**Electron affinity, minimum direct gap and ionisation energy of films with (100) faces**

The table below lists electron affinity, minimum direct gap and ionisation energy for 8 films with (100) faces. All values are calculated, using PBE in CP2K. The structures were relaxed first, with PBEsol. These calculations used them as they were.

| crystal | crystal structure | film | electron affinity (eV) | minimum direct gap (eV) | ionisation energy (eV) |
|---|---|---|---|---|---|
| Sc5InN6(100) | C2/m | 9.5 Å | 2.9 | 0.841 | 3.52 |
| BaHCl(100) | P4/nmm | 8.7 Å | 1.2 | 3.602 | 4.83 |
| Al4GaAs5(100) | I-4 | 18.0 Å | 4.3 | 0.708 | 4.96 |
| Li2ScInO4(100) | I-4m2 | 8.5 Å | 2.7 | 2.979 | 5.36 |
| Zn2TeSe(100) | Pmn2_1 | 8.3 Å | 3.3 | 2.158 | 5.43 |
| Al2In3P5(100) | I-4m2 | 4.0 Å | 3.8 | 1.651 | 5.49 |
| ZrTiO4(100) | C2/m | 10.1 Å | 4.0 | 2.062 | 5.93 |
| HfGeO4(100) | Cmmm | 6.5 Å | 6.5 | 1.629 | 8.17 |

Crystals with a larger minimum direct gap mostly have a smaller electron affinity. It's a tendency, not a rule. The trend breaks for ZrTiO4(100) and Sc5InN6(100). Their minimum direct gaps are 2.062 eV and 0.841 eV, their electron affinities 4.0 eV and 2.9 eV. So ZrTiO4(100) has the larger minimum direct gap but a larger electron affinity.